## Density of states near the Fermi level and work function for a set of films that contain indium

Calculations with PBE+D3(BJ) in VASP were carried out for 6 films that contain indium, and the resulting density of states near the Fermi level and work function are collected in the table. All structures were relaxed with PBE before these calculations were carried out.

```
crystal	crystal structure	film	DOS within 0.2 eV of the Fermi level (states/eV per atom)	work function (eV)
InBP2(11-20)	P3m1	5.5 Å	0.3	4.9
GaInP2(11-20)	R-3m	7.6 Å	0.3	4.8
InAu3(100)	Pmmn	9.6 Å	0.4	4.8
LaIn3(111)	Cu3Au type	13.9 Å	0.6	3.6
Al2In(10-10)	CdI2 type	13.3 Å	0.4	3.9
LiIn2(0001)	CdI2 type	21.7 Å	0.4	4.2
```

Of all entries, InBP2(11-20) has the largest work function, at 4.9 eV, while LaIn3(111) has the smallest work function, at 3.6 eV. Where a crystal has a higher density of states near the Fermi level than another, its work function is in most cases smaller.